Table of change in volume per atom and density of states near the Fermi level for point defects in crystals that contain copper

Using SIESTA 5.4.2, the change in volume per atom and density of states near the Fermi level of 7 point defects in crystals that contain copper were calculated with optB88-vdW. The results are tabulated below.

| crystal | crystal structure | defect | change in volume (%) | DOS within 0.4 eV of the Fermi level (states/eV per atom) |
|---|---|---|---|---|
| CuAg2Sn | P2_1/m | 25% Pb, −1.2% biaxial strain in the (001) plane | 13.683 | 0.33 |
| LiIn2Cu3 | P-3m1 | 5.56% Ag | 1.628 | 0.38 |
| CuS2 | Pa-3 | 6.25% Se | 1.341 | 0.53 |
| CuAu2Sn3 | P-3m1 | 16.7% Sb | 0.832 | 0.40 |
| AlInCu | Amm2 | 8.33% Hg | -0.491 | 0.34 |
| Sr2CuBr2O2 | I4/mmm | S-doped, cell of 35 atoms | -1.376 | 0.19 |
| CuAu7 | Fm-3m | 14.3% Ni | -5.550 | 0.48 |

Across the table, the density of states near the Fermi level shows no clear dependence on the change in volume per atom.